Crystals of space group C2/m: formation energy, band gap and effective electron mass

The table below lists the formation energy, band gap and effective electron mass of 6 crystals of space group C2/m, as calculated with LDA in VASP 6.6.1.

```
crystal      formation energy (eV/atom)  band gap (eV)  electron mass (mₑ)
ZrSiGe2O8                         -2.71          2.423                0.44
Sc2InN3                           -1.52          0.740                0.41
Ca2Mg4Te3S3                       -1.39          1.344                0.41
In2Si2O7                          -2.63          3.034                0.37
CaZn3O4                           -2.04          1.700                0.24
Zn3CdO4                           -1.49          0.500                0.18
```

The band gap ranges from 0.500 eV for Zn3CdO4 to 3.034 eV for In2Si2O7. A tendency can be seen in the table: a larger band gap mostly comes with a lower formation energy. Compare Ca2Mg4Te3S3 with Sc2InN3. The band gap is larger for Ca2Mg4Te3S3 (1.344 eV, against 0.740 eV), while the formation energy of Ca2Mg4Te3S3 is higher (-1.39 eV/atom, against -1.52 eV/atom).